Calculated Fermi velocities for 8 crystals of two elements are tabulated here. Method: PBEsol, program: VASP. Structures were relaxed beforehand with PBE. Mean atomic mass comes from the formula alone, not from the calculations.

\begin{tabular}{lrr}
\hline
crystal & mean atomic mass (u) & mean Fermi velocity (×10⁵ m/s) \\
\hline
MgB2 (P6/mmm) & 15.31 & 8.41 \\
VN (WC type) & 32.47 & 2.42 \\
VAl3 (I4/mmm) & 32.97 & 2.09 \\
AlCu (C2/m) & 45.26 & 9.64 \\
MnFe2 (CdI2 type) & 55.54 & 2.66 \\
Sr2N (R-3m) & 63.08 & 4.59 \\
Fe3Pt (Cu3Au type) & 90.65 & 2.92 \\
SnPb3 (R3m) & 185.08 & 7.28 \\
\hline
\end{tabular}

AlCu has the highest Fermi velocity (9.64 ×10⁵ m/s), VAl3 the lowest (2.09 ×10⁵ m/s). In this set, the mean atomic mass does not follow the Fermi velocity in any clear way.